## A table of mean nearest-neighbour distance and density for crystals that contain zinc

For 10 crystals that contain zinc, the mean nearest-neighbour distance and density given below were calculated with PBE+U in VASP 6.6.1. Unlike the other columns, the mean atomic mass comes from the formula, not from the calculations.

| crystal | mean nearest-neighbour distance (Å) | mean atomic mass (u) | density (g/cm³) |
|---|---|---|---|
| ZnGeN2 (R-3m) | 2.096 | 42 | 7.12 |
| HfZn2SiO6 (R3) | 1.885 | 43 | 7.02 |
| ZrZnO3 (R3c) | 2.007 | 41 | 5.76 |
| ZnPbSeS (P3m1) | 2.538 | 96 | 5.66 |
| ZnCdTe2 (P3m1) | 2.739 | 108 | 5.49 |
| Zn2TeS (P-4m2) | 2.459 | 73 | 4.97 |
| Zn2SeS (P3m1) | 2.375 | 60 | 4.68 |
| MgZnO2 (P-6m2) | 2.009 | 30 | 4.49 |
| ZnGeP2 (I-42d) | 2.367 | 50 | 4.05 |
| Li6ZnS4 (P6_3mc) | 2.365 | 21 | 2.21 |

Crystals with a larger mean nearest-neighbour distance tend to have a higher mean atomic mass as well. The trend does not hold for Li6ZnS4 relative to HfZn2SiO6. The mean nearest-neighbour distance is larger for Li6ZnS4 (2.365 Å) than for HfZn2SiO6 (1.885 Å), while the mean atomic mass is lower for Li6ZnS4 (21 u) than for HfZn2SiO6 (43 u). The mean nearest-neighbour distance is 2.375 Å for Zn2SeS and 2.365 Å for Li6ZnS4, nearly equal, whereas the mean atomic mass is clearly different at 60 u and 21 u respectively. The smallest mean nearest-neighbour distance, 1.885 Å, belongs to HfZn2SiO6, and the largest, 2.739 Å, to ZnCdTe2.